Calculated values (r2SCAN, the unnamed code) of the maximum gap near the Fermi level and maximum atomic spin moment for 10 point defects in crystals that contain zinc follow. All calculations use structures relaxed earlier with PBE.

```
crystal,crystal structure,defect,max. gap near the Fermi level (eV),max. spin moment of an atom (μB)
Sc2ZnGeO6,R3,"Zn-on-Sc antisite (site 1 of 2), cell of 40 atoms",3.6,0.13
MgZnSn4O10,Amm2,"In-doped, cell of 48 atoms",1.6,0.14
Mg2Zn3SnSe3S3,P31m,"As-doped, cell of 36 atoms",0.5,0.15
HfZn2SnO6,R3,"Zn vacancy (site 2 of 2), cell of 39 atoms",3.1,0.24
MgZn2O3,P3m1,"Au-doped, cell of 36 atoms",1.0,0.34
Mg4Zn3O7,C2/m,"N-doped, cell of 42 atoms",2.3,0.39
ZrZnF6,Fm-3m,"Zr vacancy, cell of 31 atoms",5.9,0.41
Mg3Zn2O5,R-3m,"N-doped, cell of 40 atoms",2.4,0.49
Mg3ZnO4,R-3m,"N-doped, cell of 72 atoms",2.3,0.63
MnZnO2,P1,"Zn vacancy (site 1 of 2), cell of 31 atoms",0.4,3.94
```

Here maximum gap near the Fermi level and maximum atomic spin moment vary without a clear connection.